**Calculated values for crystals that contain carbon: density, band gap and mean nearest-neighbour distance**

Collected below are the density, band gap and mean nearest-neighbour distance of 9 crystals that contain carbon, obtained from SCAN+rVV10 calculations carried out with VASP 6.6.1.

```
crystal           density (g/cm³)  band gap (eV)  mean nearest-neighbour distance (Å)
Hf5NbC3 (P31m)              12.08            0.0                               2.2321
CdHg2C3N6 (C2/m)             6.42            1.2                               1.5206
SmB5C (P4mm)                 5.38            0.0                               1.7958
GeSiC2 (P3m1)                4.68            2.0                               1.9100
Te2C (Cmce)                  4.48            0.4                               1.9162
Te2C (Pa-3)                  4.24            1.3                               1.9117
BaCN2 (R-3m)                 3.66            3.0                               1.6224
SiC (P6_3mc)                 3.24            2.6                               1.8812
MgCN2 (R-3m)                 2.51            4.3                               1.4620
```

Crystals with a higher density tend to have a smaller band gap. Counter to this trend, the density of CdHg2C3N6 (6.42 g/cm³) is higher than that of SmB5C (5.38 g/cm³), and yet the band gap of CdHg2C3N6 (1.2 eV) is larger than that of SmB5C (0.0 eV). Splitting the table, one finds a mean band gap of 2.8 eV among the 3 crystals that contain nitrogen and of 1.1 eV among the others.